# Results for crystals that contain zinc: mean nearest-neighbour distance, formation energy and minimum direct gap

For 11 crystals that contain zinc, the mean nearest-neighbour distance, formation energy and minimum direct gap were calculated with PBE in GPAW. The values are collected in the following table. The mean atomic mass in the table is not a calculated result but follows directly from the chemical formula.

| crystal | mean nearest-neighbour distance (Å) | formation energy (eV/atom) | mean atomic mass (u) | minimum direct gap (eV) |
|---|---|---|---|---|
| ZnAl2O4 (spinel) | 1.94 | −2.577 | 26.2 | 3.84 |
| Mg3ZnF8 (Pmmm) | 2.02 | −3.206 | 24.2 | 5.38 |
| MgZnF4 (I4_1/amd) | 2.17 | −2.750 | 27.6 | 4.35 |
| ZnAl2S4 (spinel) | 2.38 | −1.032 | 35.4 | 2.51 |
| Li2ZnSnS4 (I-42m) | 2.40 | −0.907 | 40.8 | 1.74 |
| ZnGeAsP (I2_12_12_1) | 2.41 | −0.193 | 61.0 | 0.57 |
| Zn2GaCuSe4 (I-42m) | 2.45 | −0.595 | 72.5 | 0.43 |
| ZnAs (Pbca) | 2.48 | −0.126 | 70.2 | 0.62 |
| Zn4TeSe3 (P3m1) | 2.50 | −0.627 | 78.3 | 0.46 |
| Zn2CdTeSe2 (P3m1) | 2.56 | −0.581 | 88.1 | 0.50 |
| K4ZnAs2 (R-3m) | 2.94 | −0.460 | 53.1 | 0.78 |

The minimum direct gap ranges from 0.43 eV for Zn2GaCuSe4 to 5.38 eV for Mg3ZnF8. A crystal with a larger minimum direct gap usually has a lower mean atomic mass, with some exceptions.

Zn2CdTeSe2 and Zn2GaCuSe4 run against this tendency. Zn2CdTeSe2 has the larger minimum direct gap of the two (0.50 eV and 0.43 eV), while its mean atomic mass is higher (88.1 u and 72.5 u). A mean minimum direct gap of 0.46 eV is found for the 3 crystals that contain selenium, compared with 2.47 eV for the rest.